The table below collects the mean nearest-neighbour distance and ionisation energy of 6 films with (001) faces, all of which were calculated at the PBEsol+D3(BJ) level with SIESTA.

```
crystal       crystal structure                     film  mean nearest-neighbour distance (Å)  ionisation energy (eV)
RbKF2(001)                    –   11 Å, K at the surface                                 2.66                     5.8
RbAgF2(001)                   –  11 Å, Ag at the surface                                 2.48                     6.3
Mg4ZnO5(001)               Immm                   22.1 Å                                 2.08                     4.3
RbF(001)                      –  11 Å, Rb at the surface                                 2.73                     5.4
KSbF6(001)                Fm-3m                   13.6 Å                                 2.01                     9.3
ZnO(001)              rock salt                    8.5 Å                                 2.11                     4.9
```

Across the table, the mean nearest-neighbour distance and the ionisation energy appear largely unrelated. Of the crystals in the table, KSbF6(001) has the highest ionisation energy, at 9.3 eV, while Mg4ZnO5(001) has the lowest, at 4.3 eV.